**Crystals of space group Fd-3m: volume per atom and maximum zone-centre phonon frequency without LO shift**

Calculations with CHGNet 0.3.0 in the chgnet package gave the volume per atom and maximum zone-centre phonon frequency without LO shift of 6 crystals of space group Fd-3m. The table shows the results. The column for mean atomic mass does not come from the calculations. It is taken from the formula.

| crystal | volume per atom (Å³) | max. phonon at Γ, no LO shift (cm⁻¹) | mean atomic mass (u) |
|---|---|---|---|
| Ir | 15.66 | 288.10 | 192.2 |
| Cu | 12.45 | 392.87 | 63.5 |
| SnS2 | 24.85 | 291.00 | 60.9 |
| Co | 11.42 | 464.27 | 58.9 |
| Ru3O4 | 11.30 | 637.74 | 52.5 |
| Co3O4 | 9.68 | 431.48 | 34.4 |

Crystals with a larger volume per atom mostly have a lower maximum zone-centre phonon frequency without LO shift. SnS2 and Ir break the pattern. The volume per atom is 24.85 Å³ for SnS2 and 15.66 Å³ for Ir. The maximum zone-centre phonon frequency without LO shift is 291.00 cm⁻¹ for SnS2 and 288.10 cm⁻¹ for Ir, so that of SnS2 is higher. Co and Ru3O4 have nearly the same volume per atom, 11.42 Å³ and 11.30 Å³. Their maximum zone-centre phonon frequency without LO shift differs clearly: 464.27 cm⁻¹ against 637.74 cm⁻¹.